# Distance to the site's neighbours and change in volume per atom computed for magnesium-doped crystals that contain oxygen

Calculated values of distance to the site's neighbours and change in volume per atom for 10 magnesium-doped crystals that contain oxygen follow. Method: PET-OMat-S, program: UPET.

| crystal | crystal structure | defect | mean distance to neighbours (Å) | change in volume (%) |
|---|---|---|---|---|
| SrTiO3 | I4/mcm | Mg-doped, cell of 40 atoms | 2.730 | -1.71 |
| NaScO2 | I4_1/amd | Mg-doped, cell of 32 atoms | 2.223 | -1.37 |
| NaLuO2 | I4_1/amd | Mg-doped, cell of 32 atoms | 2.112 | -0.81 |
| Ti3NiO6 | R3 | Mg-doped, cell of 40 atoms | 2.113 | -0.22 |
| ZnSnO3 | R32 | Mg-doped, cell of 40 atoms | 2.144 | -0.17 |
| YCuO2 | R-3m | Mg-doped, cell of 28 atoms | 1.891 | 0.30 |
| Li3PO4 | Pmn2_1 | Mg-doped, cell of 32 atoms | 1.985 | 0.52 |
| Zn3AlGaO6 | R3m | Mg-doped, cell of 44 atoms | 1.991 | 0.59 |
| Li4CrMoO8 | Amm2 | Mg-doped, cell of 28 atoms | 2.031 | 1.48 |
| Li2NbCo3O8 | R-3m | Mg-doped, cell of 28 atoms | 2.076 | 2.45 |

A larger distance to the site's neighbours tends to go with a smaller change in volume per atom in this set. Mg-doped Li2NbCo3O8 and Mg-doped YCuO2 go against this: Mg-doped Li2NbCo3O8 has the larger distance to the site's neighbours (2.076 Å against 1.891 Å), yet its change in volume per atom is larger, 2.45 % against 0.30 %. The distance to the site's neighbours ranges from 1.891 Å for Mg-doped YCuO2 to 2.730 Å for Mg-doped SrTiO3.